## Density of states near the Fermi level, mean nearest-neighbour distance, maximum atomic spin moment and degree of spin polarisation near the Fermi level of crystals of space group Cmmm

Using GPAW 26.7.0 with PBEsol, we calculated the density of states near the Fermi level, mean nearest-neighbour distance, maximum atomic spin moment and degree of spin polarisation near the Fermi level for 9 crystals of space group Cmmm. The table shows what came out.

\begin{tabular}{lrrrr}
\hline
crystal & DOS within 0.2 eV of the Fermi level (states/eV per atom) & mean nearest-neighbour distance (Å) & max. spin moment of an atom (μB) & degree of spin polarisation (\%) \\
\hline
Fe3Ni & 1.116 & 2.4167 & 2.40 & 6.72 \\
CoW5 & 0.896 & 2.6518 & 1.26 & 18.13 \\
VCrS4 & 0.683 & 2.2727 & 1.71 & 17.13 \\
HfVSe4 & 0.652 & 2.5019 & 1.29 & 82.38 \\
BaNi3O4 & 0.636 & 1.9698 & 0.75 & 53.28 \\
Fe2CoAg & 0.576 & 2.4464 & 2.72 & 45.38 \\
VPF & 0.554 & 2.1232 & 1.93 & 60.61 \\
CrRhS2O2 & 0.509 & 2.0703 & 2.09 & 58.50 \\
CrPbO4 & 0.409 & 1.9494 & 1.94 & 98.01 \\
\hline
\end{tabular}

The mean nearest-neighbour distance spans from 1.9494 Å for CrPbO4 to 2.6518 Å for CoW5. On the whole, the mean nearest-neighbour distance goes up with the density of states near the Fermi level: where the density of states near the Fermi level is higher, the mean nearest-neighbour distance tends to be larger too. Fe3Ni and HfVSe4 go against this. Although Fe3Ni has the higher density of states near the Fermi level of the two, 1.116 states/eV per atom against 0.652 states/eV per atom, its mean nearest-neighbour distance is smaller, 2.4167 Å against 2.5019 Å. Likewise, VCrS4 has a higher density of states near the Fermi level than Fe2CoAg (0.683 states/eV per atom and 0.576 states/eV per atom, respectively), while its mean nearest-neighbour distance is smaller (2.2727 Å against 2.4464 Å).